**Results for crystals that contain nitrogen: density and volume per atom**

For 12 crystals that contain nitrogen I calculated the density and volume per atom with PBEsol, using VASP, and the following table sets out the results.

```
crystal             density (g/cm³)  volume per atom (Å³)
Na2LiSc3N3Cl3 (Cm)            3.026                  15.4
Al6SbN5 (P3m1)                3.813                  12.8
Al3SbN2 (Imm2)                4.442                  14.4
Al3Ga4As3N4 (Cm)              5.034                  15.1
B4As3N (Pmm2)                 5.089                  11.5
NaLi3Nb4N8 (R-3m)             5.125                  10.7
Al4InN5 (Immm)                5.268                   9.2
Al2GaIn2N5 (Cm)               5.648                  12.4
Co2NF (R3m)                   5.819                  10.8
ScInN2 (C2/m)                 6.540                  11.9
TiCr2MoN4 (P2/m)              7.001                   9.0
Ti2WN3 (Immm)                 9.358                   9.5
```

I find the largest volume per atom for Na2LiSc3N3Cl3, at 15.4 Å³, and the smallest for TiCr2MoN4, at 9.0 Å³. If I compare two crystals from the table, the one with the higher density more often than not has the smaller volume per atom. I would point to ScInN2 and NaLi3Nb4N8 as a case that goes against this. Although ScInN2 has the higher density (6.540 g/cm³, compared with 5.125 g/cm³), its volume per atom (11.9 Å³) is larger than that of NaLi3Nb4N8 (10.7 Å³). For ScInN2 the volume per atom is larger than for NaLi3Nb4N8, yet the density is higher. I attribute this to the heavier atoms of ScInN2: 46.95 u on average, compared with 32.97 u. Al3Ga4As3N4 and Al6SbN5 break the tendency too. I get a higher density for Al3Ga4As3N4 (5.034 g/cm³, compared with 3.813 g/cm³ for Al6SbN5), but the volume per atom of Al3Ga4As3N4 is larger, at 15.1 Å³ compared with 12.8 Å³. Although Al3Ga4As3N4 has the larger volume per atom, it is denser than Al6SbN5. The reason is that its atoms are heavier on average, 45.76 u against 29.47 u. A near match in density, 5.034 g/cm³ for Al3Ga4As3N4 and 5.125 g/cm³ for NaLi3Nb4N8, does not carry over to the volume per atom, which is 15.1 Å³ and 10.7 Å³.